Calculated with r2SCAN in VASP 6.6.1, the mean nearest-neighbour distance, formation energy and density of 12 crystals of three elements are collected in the table below. The mean atomic mass is not a calculated result but follows from the formula.

| crystal | mean atomic mass (u) | mean nearest-neighbour distance (Å) | formation energy (eV/atom) | density (g/cm³) |
|---|---|---|---|---|
| SnPb3Te4 (Pm-3m) | 156.34 | 3.25 | −0.4422 | 7.578 |
| PtRhMo6 (P4/mmm) | 109.21 | 2.78 | 0.0091 | 11.854 |
| Cd4HgSe5 (P3m1) | 104.51 | 2.66 | −0.6470 | 5.965 |
| Sn3SeS2 (P-3m1) | 83.20 | 2.93 | −0.4116 | 5.439 |
| In6AsP5 (Cm) | 76.56 | 2.56 | −0.3720 | 4.859 |
| Ti2Cu3Ag (P3m1) | 65.71 | 2.66 | 0.1490 | 7.597 |
| ZnBi2O6 (Pmn2_1) | 64.37 | 2.08 | −0.9663 | 8.009 |
| AlAuO2 (R-3m) | 63.99 | 1.97 | −2.1344 | 9.551 |
| MgZnSe2 (Pmc2_1) | 61.91 | 2.48 | −1.1454 | 4.195 |
| GaIn3N4 (Pm) | 58.78 | 2.05 | −0.2258 | 6.725 |
| SrAl2Si2 (P-3m1) | 39.55 | 2.66 | −0.3587 | 2.905 |
| Ca3Ru2O7 (I4/mmm) | 36.20 | 2.06 | −2.2092 | 4.880 |

Among these crystals, SnPb3Te4 has the largest mean nearest-neighbour distance, at 3.25 Å, while AlAuO2 has the smallest, at 1.97 Å. In general, a higher mean atomic mass goes with a larger mean nearest-neighbour distance in this table. The tendency does not hold for ZnBi2O6 and SrAl2Si2. Of the two, ZnBi2O6 has the higher mean atomic mass (64.37 u against 39.55 u), while its mean nearest-neighbour distance is smaller: 2.08 Å against 2.66 Å. Also at odds with the tendency are AlAuO2 and Ca3Ru2O7. With 63.99 u against 36.20 u, AlAuO2 has the higher mean atomic mass, while its mean nearest-neighbour distance is smaller (1.97 Å compared with 2.06 Å for Ca3Ru2O7).